**Exercise: comparing band gaps across crystals that contain indium**

We start from a table of 12 crystals that contain indium. The columns give the band gaps, which were obtained from r2SCAN calculations run in GPAW. The structures used here were relaxed beforehand with LDA. The mean atomic mass listed here follows from the formula and does not depend on the calculations.

| crystal | structure | mean atomic mass (u) | band gap (eV) |
|---|---|---|---|
| GaInBiAs | P3m1 | 117.1 | 0.00 |
| InAg2 | R3m | 110.2 | 0.00 |
| GaInSb2 | P-4m2 | 107.0 | 0.27 |
| Ga2InSb2As | I-4m2 | 95.5 | 0.33 |
| InBAs2 | R3m | 68.9 | 0.00 |
| GaInN2 | Pmn2_1 | 53.1 | 0.97 |
| GaInN2 | P-4m2 | 53.1 | 0.82 |
| YSc2InN4 | Pmm2 | 43.7 | 1.15 |
| AlGaInN3 | P2_1 | 42.3 | 2.33 |
| ScAl2InN4 | P3m1 | 33.7 | 2.06 |
| Al2GaInO6 | R3 | 33.5 | 4.03 |
| Al2GaInO6 | P-3m1 | 33.5 | 3.57 |

- The mean atomic mass alone does not settle the band gap. For ScAl2InN4 and Al2GaInO6 (R3), the mean atomic mass is 33.7 u and 33.5 u, nearly equal, but the band gap is 2.06 eV and 4.03 eV.
- Here the two properties run against each other: where the mean atomic mass is higher, the band gap is usually smaller.
- A departure from this is found for GaInSb2 and InBAs2. Although the mean atomic mass of GaInSb2 is higher (107.0 u versus 68.9 u), its band gap is larger (0.27 eV versus 0.00 eV).
- Among the crystals, 4 contain aluminium. Their band gap averages 3.00 eV, and that of the other crystals averages 0.44 eV.

These calculations say nothing about whether each crystal can be made, and a few exist only on paper.